**Calculated work function and density of states near the Fermi level of films that contain carbon**

The table below lists the work function and density of states near the Fermi level of 7 films that contain carbon, all calculated with r2SCAN in VASP 6.6.1. Before these calculations were made, each structure was relaxed using PBEsol.

```
crystal          crystal structure   film  work function (eV)  DOS within 0.2 eV of the Fermi level (states/eV per atom)
Zr2HfCN2(10-10)              P-3m1  5.6 Å                 3.6                                                      0.501
Ti5VC6(010)                   C2/m  4.5 Å                 3.8                                                      0.480
HfTi2CN2(110)               I4/mmm  4.4 Å                 2.6                                                      0.446
Zr5CN4(100)                   C2/m  4.7 Å                 4.0                                                      0.445
Si4GeC(010)                   Imm2  3.7 Å                 4.8                                                      0.347
Si2GeC(11-20)                  R3m  8.4 Å                 4.5                                                      0.261
Si5C3(010)                      Cm  4.8 Å                 4.8                                                      0.080
```

The density of states near the Fermi level and the work function broadly move in opposite directions: the crystals with a higher density of states near the Fermi level are, for the most part, those with a smaller work function. This does not hold for every pair. Although the density of states near the Fermi level of Zr2HfCN2(10-10) (0.501 states/eV per atom) is higher than that of HfTi2CN2(110) (0.446 states/eV per atom), the work function of Zr2HfCN2(10-10) is larger: 3.6 eV against 2.6 eV. The density of states near the Fermi level hardly distinguishes HfTi2CN2(110) (0.446 states/eV per atom) from Zr5CN4(100) (0.445 states/eV per atom), yet their work functions differ markedly, at 2.6 eV and 4.0 eV.